# Gap between filled and empty levels and maximum atomic spin moment of point defects in crystals that contain titanium

The rows hold 9 point defects in crystals that contain titanium. Their gap between filled and empty levels and maximum atomic spin moment are calculated values, obtained with HSE03 in VASP 6.6.1. PBEsol was used for the relaxation that preceded these calculations.

| crystal | crystal structure | defect | gap between filled and empty levels (eV) | max. spin moment of an atom (μB) |
|---|---|---|---|---|
| TiSiC2 | P6_3mc | Sc-doped, cell of 32 atoms | 0.00 | 0.129 |
| SrTiO3 | P4/mmm | 16.7% N, +1% biaxial strain in the (001) plane | 0.00 | 0.575 |
| Ba2TiSnO6 | Fm-3m | Cu interstitial, cell of 31 atoms | 0.00 | 0.458 |
| TiGeO3 | – | Al-doped, sheet, cell of 30 atoms | 0.08 | 0.154 |
| Sc2Ti2O7 | C2/m | 25% Pb | 0.57 | 0.254 |
| MgTiO3 | C2/m | P-doped, cell of 30 atoms | 0.70 | 0.670 |
| SrLiTiH6 | F-43m | V-doped, cell of 36 atoms | 1.08 | 1.870 |
| TiSiN2O | Cc | 25% Cl | 1.15 | 0.626 |
| RbKTiCl6 | F-43m | V-doped, cell of 36 atoms | 2.21 | 1.015 |

Maximum atomic spin moment and gap between filled and empty levels go together, as a rule. A larger maximum atomic spin moment mostly comes with a larger gap between filled and empty levels. SrTiO3 with 16.7% N and Al-doped TiGeO3 go against this. SrTiO3 with 16.7% N has the larger maximum atomic spin moment (0.575 μB against 0.154 μB) but the smaller gap between filled and empty levels (0.00 eV against 0.08 eV). Averaged over the 6 crystals that contain oxygen, the gap between filled and empty levels is 0.42 eV. Over all other crystals it is 1.10 eV.